Below are 15 crystals of two elements. For each one, the table gives maximum zone-centre phonon frequency without LO shift, density, minimum optical phonon frequency and mean nearest-neighbour distance. The values come from MACE-MPA-0 calculations in MACE.

```
crystal  structure  max. phonon at Γ, no LO shift (cm⁻¹)  density (g/cm³)  min. optical phonon at Γ (cm⁻¹)  mean nearest-neighbour distance (Å)
TiH       P4_2/mmc                               1427.32            4.077                            166.9                                 1.87
Ge13C3          Cm                                496.84            5.516                             69.7                                 2.17
Ru2Si5      P4/mmm                                472.00            5.464                            −25.6                                 2.35
HfP       P6_3/mmc                                352.58            9.729                             72.7                                 2.59
CoNi3         Cmmm                                283.39            8.910                            127.5                                 2.49
Hf3V2         P3m1                                264.22           11.096                            −26.9                                 2.81
Ge7Pb         Pmm2                                259.08            5.843                             34.9                                 2.51
NiAs2         Pa-3                                251.30            7.219                             94.3                                 2.39
NiCu2     fluorite                                236.74            7.305                            160.9                                 2.39
CoMo7         Cmmm                                228.00           10.002                             97.5                                 2.68
CuRh          Pmma                                226.00           10.464                             98.0                                 2.58
CuIr          Cmmm                                210.51           15.546                            −88.9                                 2.60
AgMo          Cmmm                                172.70           10.224                             81.3                                 2.67
Ge3Sn         Cmmm                                157.83            6.323                             30.4                                 2.71
AgW3          R-3m                                155.34           17.145                            −29.5                                 2.67
```

Crystals with a larger mean nearest-neighbour distance mostly have a higher density as well. Ge3Sn and CuRh are one exception. The mean nearest-neighbour distance of Ge3Sn is larger (2.71 Å against 2.58 Å). But its density is lower (6.323 g/cm³ against 10.464 g/cm³). The mean nearest-neighbour distance of HfP is 2.59 Å. For CuIr, it is 2.60 Å, nearly the same. But the density values are 9.729 g/cm³ and 15.546 g/cm³. The largest mean nearest-neighbour distance in the table belongs to Hf3V2. The smallest belongs to TiH. In this table, imaginary phonon frequencies are written as negative numbers. If any are present, the structure is not stable in this form.